For 15 arsenic-doped crystals, the distance to the site's neighbours and substitution energy listed here come from calculations with SevenNet-l3i5, carried out in SevenNet 0.13.0.

| crystal | crystal structure | defect | mean distance to neighbours (Å) | substitution energy (eV) |
|---|---|---|---|---|
| Li2Si | R-3m | As-doped, cell of 24 atoms | 2.3547 | −1.157 |
| SrSi2 | P4_332 | As-doped, cell of 24 atoms | 2.5033 | −0.540 |
| Si7Ge | R3 | As-doped, −1.5% biaxial strain in the (0001) plane, cell of 32 atoms | 2.4759 | −0.183 |
| SiGe2 | P3m1 | As-doped, +4.5% biaxial strain in the (0001) plane, cell of 24 atoms | 2.5719 | 0.025 |
| AuSb2 | Pa-3 | As-doped, cell of 24 atoms | 2.6898 | 0.272 |
| NiSi2 | fluorite | As-doped, cell of 24 atoms | 2.3885 | 0.484 |
| Cd3HgTe4 | R3m | As-doped, cell of 32 atoms | 2.6383 | 0.939 |
| TaSe2 | – | As-doped, sheet, cell of 36 atoms | 2.6483 | 0.944 |
| InN | wurtzite | As-doped, cell of 48 atoms | 1.9059 | 0.977 |
| TaSn2Se3S3 | – | As-doped, sheet, cell of 27 atoms | 2.6595 | 1.030 |
| Pb2SeS | R-3m | As-doped, cell of 28 atoms | 3.0269 | 1.044 |
| Al6Te2Se3S | – | As-doped, sheet, cell of 36 atoms | 2.4464 | 1.238 |
| BeSe | wurtzite | As-doped, −3% biaxial strain in the (0001) plane, cell of 36 atoms | 2.2117 | 1.630 |
| Mg2Zn3O5 | R3m | As-doped, cell of 40 atoms | 2.2921 | 4.853 |
| TaNO | P2_1/c | As-doped, cell of 24 atoms | 2.3669 | 7.801 |

The substitution energy and the distance to the site's neighbours show no clear connection in this table. The 3 crystals in the table that contain tantalum have a mean substitution energy of 3.258 eV, compared with 0.798 eV for the rest. All defects are taken as neutral, with energies given for atoms exchanged with the pure elements.